Below are band gaps of 7 crystals that contain silicon. We calculated them with SIESTA at the PBEsol level. Before these calculations, all structures had been relaxed with PBE. The mean atomic mass is not a calculated result. It follows from the formula.

```
crystal	mean atomic mass (u)	band gap (eV)
Si2GeSn (P4/mmm)	61.88	0.000
TiNiSi (half-Heusler)	44.88	0.783
ZrSiC2 (P6_3mc)	35.83	0.794
WMoSi4 (Cmmm)	65.36	0.000
TiSi (Pnma)	37.98	0.000
HfSi3O8 (Cmmm)	32.56	3.107
CrSi2 (P6_422)	36.06	0.315
```

In this table, the mean atomic mass tends to drop as the band gap rises. TiNiSi and TiSi go against this tendency. TiNiSi has the larger band gap (0.783 eV against 0.000 eV), but its mean atomic mass is higher (44.88 u against 37.98 u).